## Computed surface energy and mean nearest-neighbour distance for films that contain tantalum

The table lists the surface energy and mean nearest-neighbour distance of 13 films that contain tantalum, all calculated with PET-OMat-S in UPET 0.3.1.

```
crystal,crystal structure,film,surface energy (J/m²),mean nearest-neighbour distance (Å)
TaTe4(100),P4/mcc,13.2 Å,0.03,2.890
Cs2TaCl6(111),Fm-3m,6.1 Å,0.05,2.697
Na2TaNbO6(11-20),R-3,11.0 Å,0.80,1.987
TaAsP(100),C2/m,4.0 Å,0.90,2.533
TaVC2(110),P4/mmm,6.5 Å,1.16,2.111
HfTa2C3(001),Cmcm,9.0 Å,1.30,2.190
Ta2NbSiC2(110),I4mm,8.7 Å,1.57,2.209
TaAl(010),Cmmm,14.8 Å,1.87,2.804
Ta2NbRu3(110),P4/mmm,8.6 Å,2.20,2.633
TaAlCo2(110),P4/mmm,7.9 Å,2.22,2.511
Ta2AsP(010),Imm2,8.4 Å,2.49,2.531
Ta5Nb(100),P2/m,8.5 Å,2.50,2.715
ZrTa2C3(100),P2_1/m,5.5 Å,2.94,2.113
```

Of all entries, ZrTa2C3(100) shows the highest surface energy (2.94 J/m²), while TaTe4(100) shows the lowest (0.03 J/m²). The mean nearest-neighbour distance varies from crystal to crystal without any evident link to the surface energy.